Below are 8 point defects in crystals that contain zinc. The defect formation energy and maximum gap near the Fermi level in the table come from PBEsol calculations run in GPAW 26.7.0.

| crystal | crystal structure | defect | defect formation energy (eV) | max. gap near the Fermi level (eV) |
|---|---|---|---|---|
| Zn3HgTe2Se2 | Pmm2 | Zn-on-Hg antisite, cell of 32 atoms | −0.66 | 0.401 |
| ZnGeP2 | I-42d | P-on-Ge antisite, cell of 32 atoms | 1.25 | 0.732 |
| ZnCdTe2 | R3m | Te interstitial, −3% biaxial strain in the (0001) plane, cell of 29 atoms | 2.01 | 0.741 |
| ZnSe | I-4m2 | H interstitial, +1.2% biaxial strain in the (001) plane, cell of 33 atoms | 2.09 | 1.001 |
| Zn4SiGeO8 | I-4 | Zn interstitial, cell of 29 atoms | 3.11 | 1.440 |
| Zn2SeS | P3m1 | Se-on-S antisite, cell of 36 atoms | 0.31 | 1.502 |
| Mg4ZnO5 | I4/m | O vacancy (next to 4 Mg and 2 Zn), cell of 39 atoms | 5.64 | 2.216 |
| MgZnO2 | R-3m | Zn-on-Mg antisite, cell of 28 atoms | 2.81 | 2.235 |

Of all entries, the O vacancy in Mg4ZnO5 has the highest defect formation energy (5.64 eV), while the defect formation energy of the Zn-on-Hg antisite in Zn3HgTe2Se2 is lowest (−0.66 eV). There is a tendency for the maximum gap near the Fermi level to be larger where the defect formation energy is higher. Compare the Te interstitial in ZnCdTe2 with the Se-on-S antisite in Zn2SeS: at 2.01 eV against 0.31 eV, the defect formation energy of the Te interstitial in ZnCdTe2 is higher, while its maximum gap near the Fermi level of 0.741 eV is smaller than the 1.502 eV of the Se-on-S antisite in Zn2SeS. The 3 crystals that contain oxygen have a mean defect formation energy of 3.85 eV, against 1.00 eV for the rest. All defects here are neutral. Their energies refer to atoms exchanged with the pure elements.